The values in this table are calculated formation energy, minimum direct gap and lattice parameter a for 9 crystals of space group Fm-3m that contain oxygen, obtained with OFR2 as implemented in VASP. The column of mean atomic mass is derived from the formula alone and involves no calculation.

| crystal | formation energy (eV/atom) | minimum direct gap (eV) | mean atomic mass (u) | a (Å) |
|---|---|---|---|---|
| Sr2VAlO6 | -2.98 | 1.417 | 34.9 | 7.5817 |
| Sr2NbAlO6 | -3.13 | 3.094 | 39.1 | 7.7732 |
| Sr2TaAlO6 | -3.19 | 3.686 | 47.9 | 7.7808 |
| Ba2ZrTiO6 | -3.37 | 2.494 | 51.0 | 8.1545 |
| Ba2TiSnO6 | -2.82 | 3.115 | 53.7 | 8.1001 |
| Ba2TaAlO6 | -3.15 | 3.687 | 57.9 | 7.9459 |
| Ba2ScTaO6 | -3.34 | 3.203 | 59.7 | 8.2066 |
| Ba2HfTiO6 | -3.41 | 2.574 | 59.7 | 8.1179 |
| Ba2TaAsO6 | -2.58 | 2.253 | 62.7 | 8.2653 |

No clear connection between the formation energy and the minimum direct gap appears in these data.